Using SIESTA 5.4.2, PBEsol calculations were carried out for 9 crystals that contain iron. The table holds their calculated maximum atomic spin moments. All structures were taken from prior relaxations with PBE. The mean atomic masses were derived from the formulas alone.

| crystal | mean atomic mass (u) | max. spin moment of an atom (μB) |
|---|---|---|
| Fe2CoPt (Amm2) | 91.43 | 2.82 |
| Fe3Mo3Ge2 (Pmmm) | 75.08 | 2.43 |
| FeNiP (Pm) | 48.50 | 2.09 |
| FeNi4GeO8 (F-43m) | 35.09 | 3.74 |
| MnFeNi2 (I4/mmm) | 57.04 | 3.22 |
| Fe2CoNi2 (Imm2) | 57.60 | 2.64 |
| Al2Ga2Fe7 (P-6m2) | 53.12 | 2.41 |
| Fe2SeS (C222) | 55.68 | 2.83 |
| Fe4Ni3PdPt4 (P1) | 107.18 | 2.99 |

FeNi4GeO8 had the largest maximum atomic spin moment, at 3.74 μB, and FeNiP the smallest, at 2.09 μB. No clear relation between the mean atomic mass and the maximum atomic spin moment appeared in this table.